We calculated the lattice parameter a, bulk modulus and density of 7 crystals of space group P4/mmm that contain germanium with HSE06. The calculations used the unnamed code. The table gives the results. The mean atomic mass is not a calculated result. It follows from the formula.

| crystal | a (Å) | bulk modulus (GPa) | mean atomic mass (u) | density (g/cm³) |
|---|---|---|---|---|
| Ca6SiGeO2 | 4.7096 | 63.6 | 37.3 | 2.966 |
| Sr6SiGeO2 | 5.0392 | 50.9 | 65.8 | 4.272 |
| Ba6SiGeO2 | 5.3642 | 41.8 | 95.7 | 5.146 |
| NiSiGe | 3.8965 | 136.9 | 53.1 | 6.243 |
| CdGeSe2 | 4.0002 | 66.4 | 85.7 | 6.316 |
| Pd4SiGe | 3.9483 | 159.2 | 87.7 | 9.206 |
| Pt4SiGe | 3.9472 | 212.2 | 146.8 | 15.309 |

A trend links the two properties. When the bulk modulus is higher, the lattice parameter a is usually smaller. Pd4SiGe and NiSiGe go against this trend. The bulk modulus of Pd4SiGe is higher (159.2 GPa against 136.9 GPa). Yet its lattice parameter a is larger: 3.9483 Å against 3.8965 Å. In the series Ca6SiGeO2 4.7096 Å, Sr6SiGeO2 5.0392 Å, Ba6SiGeO2 5.3642 Å, one element moves down its group. The lattice parameter a rises at each step. Ba6SiGeO2 has the largest lattice parameter a, 5.3642 Å. NiSiGe has the smallest lattice parameter a, 3.8965 Å.

Whether every crystal here can be made is not settled by these calculations. Some are hypothetical.